## A comparison of band gap, formation energy and effective electron mass across crystals that contain oxygen

This table collects calculated band gap, formation energy and effective electron mass for 12 crystals that contain oxygen. The calculations were carried out in VASP with LDA.

| crystal | structure | band gap (eV) | formation energy (eV/atom) | electron mass (mₑ) |
|---|---|---|---|---|
| GdGa3O6 | R3 | 2.883 | −2.59 | 0.3 |
| Ta2O5 | Pmm2 | 1.959 | −3.17 | 0.6 |
| SrCaPb2O6 | Imm2 | 0.621 | −2.09 | 0.4 |
| La3ScO6 | Cm | 3.493 | −3.77 | 2.4 |
| Sr2ZrHfS4O2 | C2/m | 0.765 | −2.53 | 0.3 |
| NaLaSn2O6 | Pmm2 | 1.866 | −2.46 | 0.2 |
| BaLa2HfO6 | P2_1/c | 3.714 | −3.68 | 0.7 |
| Sr3ZrTi2O9 | Cmmm | 2.111 | −3.60 | 0.6 |
| ZnIn2SiO6 | I4/m | 0.861 | −2.03 | 0.3 |
| LaScAl2O6 | Imm2 | 3.675 | −3.68 | 1.6 |
| SrCaHf2O6 | P4/mmm | 3.617 | −3.71 | 0.5 |
| Sr2ZrPbO6 | Fm-3m | 2.758 | −2.84 | 0.4 |

On the whole, crystals with a higher formation energy have a smaller effective electron mass, although the pattern is not perfect. One exception concerns SrCaPb2O6 and GdGa3O6. The formation energy is higher for SrCaPb2O6 (−2.09 eV/atom) than for GdGa3O6 (−2.59 eV/atom), while the effective electron mass of SrCaPb2O6, at 0.4 mₑ, is larger than that of GdGa3O6, at 0.3 mₑ.

The 4 crystals that contain lanthanum have a mean effective electron mass of 1.2 mₑ, whereas the others have a mean of 0.4 mₑ. LaScAl2O6 and SrCaHf2O6 have almost the same formation energy (−3.68 eV/atom and −3.71 eV/atom), but their effective electron mass differs clearly, at 1.6 mₑ and 0.5 mₑ. Looking at the effective electron mass, the two ends of the range are La3ScO6 at 2.4 mₑ and NaLaSn2O6 at 0.2 mₑ.

With LDA, calculated band gaps tend to be smaller than the measured values.